### Table of density and mean nearest-neighbour distance for crystals with the half-Heusler structure

For 10 crystals with the half-Heusler structure, the density and mean nearest-neighbour distance were computed with PBEsol using VASP, and the results are given in the table. As a quantity determined by the formula, the mean atomic mass is not among the calculated results.

```
crystal  mean atomic mass (u)  density (g/cm³)  mean nearest-neighbour distance (Å)
NaLiO                    15.3            2.225                                 2.23
ZnAlC                    34.8            4.801                                 2.27
VFeSi                    45.0            5.720                                 2.33
AlCoGe                   52.8            6.134                                 2.41
RbNaTe                   78.7            3.131                                 3.44
ZnAlAu                   96.4            8.936                                 2.59
TmNiBi                  145.5           11.101                                 2.77
TiPtPb                  150.0           12.202                                 2.71
GdAuSn                  157.6           10.521                                 2.89
HfPtSn                  164.1           12.334                                 2.78
```

A larger mean nearest-neighbour distance tends to go with a higher mean atomic mass, although the relation is not strict. Against this tendency, the mean atomic mass of RbNaTe is lower than that of TiPtPb, 78.7 u as opposed to 150.0 u, even though RbNaTe has the larger mean nearest-neighbour distance of the two (3.44 Å as opposed to 2.71 Å). Among these crystals, RbNaTe shows the largest mean nearest-neighbour distance (3.44 Å), while NaLiO shows the smallest (2.23 Å).